# Results for crystals that contain oxygen: formation energy, maximum atomic spin moment and volume per atom

PBE+U calculations in VASP gave the formation energy, maximum atomic spin moment and volume per atom listed here for 10 crystals that contain oxygen. The mean atomic mass came from the formula, not from the calculations.

| crystal | mean atomic mass (u) | formation energy (eV/atom) | max. spin moment of an atom (μB) | volume per atom (Å³) |
|---|---|---|---|---|
| Sc3NiO6 (Cmc2_1) | 29 | -3.105 | 2.03 | 11.3 |
| Mn3Co3B4O12 (R3) | 26 | -2.206 | 4.61 | 11.5 |
| MnCu3RhO5 (P2/m) | 43 | -1.105 | 4.20 | 11.8 |
| Ca7MnRh2O12 (R32) | 33 | -2.666 | 4.41 | 12.6 |
| KNbCr3O9 (Pmn2_1) | 31 | -2.283 | 2.44 | 12.9 |
| NiSn2B2O6 (P2_1/c) | 38 | -2.034 | 1.79 | 13.2 |
| KVSn3O8 (Cm) | 44 | -2.193 | 1.89 | 13.9 |
| BaV2Bi2O9 (Cmc2_1) | 57 | -2.288 | 0.00 | 16.1 |
| Ba3Co2O5 (Immm) | 61 | -2.242 | 2.54 | 16.9 |
| NbFe6Pb4O16 (C2) | 56 | -1.723 | 4.19 | 18.9 |

The largest volume per atom was found for NbFe6Pb4O16, at 18.9 Å³. The smallest volume per atom was that of Sc3NiO6, at 11.3 Å³. Where the mean atomic mass was higher, the volume per atom was mostly larger too. The comparison of MnCu3RhO5 with KNbCr3O9 ran the other way. With 43 u against 31 u, MnCu3RhO5 had the higher mean atomic mass, yet its volume per atom of 11.8 Å³ was smaller than the 12.9 Å³ of KNbCr3O9. The 3 crystals that contain manganese had a mean volume per atom of 12.0 Å³, the others one of 14.7 Å³.